Here we summarize r2SCAN+rVV10 calculations in VASP 6.6.1 of the band gaps for 8 crystals that contain indium. We took the structures as relaxed with PBE and did not relax them again. Note that the mean atomic mass comes from the formula alone, not from the calculations.

| crystal | band gap (eV) | mean atomic mass (u) |
|---|---|---|
| In2Se3 (Imm2) | 0.54 | 93 |
| YInN2 (I4_1/amd) | 1.52 | 58 |
| InNiCu (P3m1) | 0.00 | 79 |
| AlIn5Sb4P2 (P3m1) | 0.00 | 96 |
| In6AsP5 (P3m1) | 0.59 | 77 |
| InCd2N (Cmcm) | 0.00 | 88 |
| Al2GaInN4 (I-42m) | 2.21 | 37 |
| Sc8AlInN10 (R-3m) | 0.67 | 32 |

Taking only the 4 crystals that contain nitrogen, the mean band gap is 1.10 eV. The remaining crystals average 0.28 eV. The mean atomic mass and the band gap tend to move in opposite directions, so a higher mean atomic mass usually comes with a smaller band gap. One exception is In2Se3, with a mean atomic mass of 93 u and a band gap of 0.54 eV, compared with InNiCu, with a mean atomic mass of 79 u and a band gap of 0.00 eV. Its mean atomic mass is higher, but its band gap is larger.